# Band gap and effective hole mass of crystals of three elements: calculated values

Listed below are 9 crystals of three elements with their band gap and effective hole mass, calculated in SIESTA at the vdW-DF2 level. Structural relaxation was done in advance, with r2SCAN. The mean atomic mass follows from the chemical formula and is not a result of the calculations.

```
crystal          band gap (eV)  mean atomic mass (u)  hole mass (mₑ)
ScAl3N4 (Cm)             3.664                  22.7            2.86
Ti3SiO8 (Immm)           1.526                  25.0            1.90
TiSiO4 (I4_1md)          1.550                  23.3            1.62
TiSi3O8 (Immm)           1.734                  21.7            1.50
LuNbO4 (P-4m2)           1.472                  55.3            1.46
ScNbO4 (P-4m2)           1.855                  33.6            1.35
TiRuO3 (R3c)             0.489                  39.4            1.04
InAlN2 (Cm)              1.482                  42.5            0.46
LiGaSe2 (I-42d)          2.163                  58.7            0.45
```

The effective hole mass is largest for ScAl3N4, at 2.86 mₑ, and smallest for LiGaSe2, at 0.45 mₑ. As a tendency, the crystals with the higher mean atomic masses have the smaller effective hole masses. Ti3SiO8 and TiSi3O8 depart from this tendency. The mean atomic mass of Ti3SiO8 is higher (25.0 u against 21.7 u), but its effective hole mass is larger (1.90 mₑ against 1.50 mₑ).